Computed values for crystals that contain silicon: net spin moment per atom and degree of spin polarisation near the Fermi level

This table collects the calculated net spin moment per atom and degree of spin polarisation near the Fermi level of 8 crystals that contain silicon. All values come from RPBE calculations carried out in SIESTA. Before these calculations, the crystal structures were relaxed with PBE.

| crystal | structure | net moment per atom (μB) | degree of spin polarisation (%) |
|---|---|---|---|
| HfCoNiSi2 | I-4m2 | 0.1 | 2.6 |
| LaMnSi2 | Cmcm | 0.5 | 14.9 |
| CaMnSi | P4/nmm | 0.7 | 26.1 |
| Fe2Co4SiPb | R-3m | 1.2 | 30.7 |
| MnSi | P2_13 | 0.5 | 52.8 |
| VCo2Si | Heusler | 0.7 | 72.8 |
| VPtSi | half-Heusler | 0.3 | 99.9 |
| FeNiSi2O6 | R-3 | 0.6 | 100.0 |

Judged from this table, degree of spin polarisation near the Fermi level and net spin moment per atom are not related in any obvious manner. At 1.2 μB, the net spin moment per atom of Fe2Co4SiPb is the largest in the table. The net spin moment per atom of HfCoNiSi2, at 0.1 μB, is the smallest.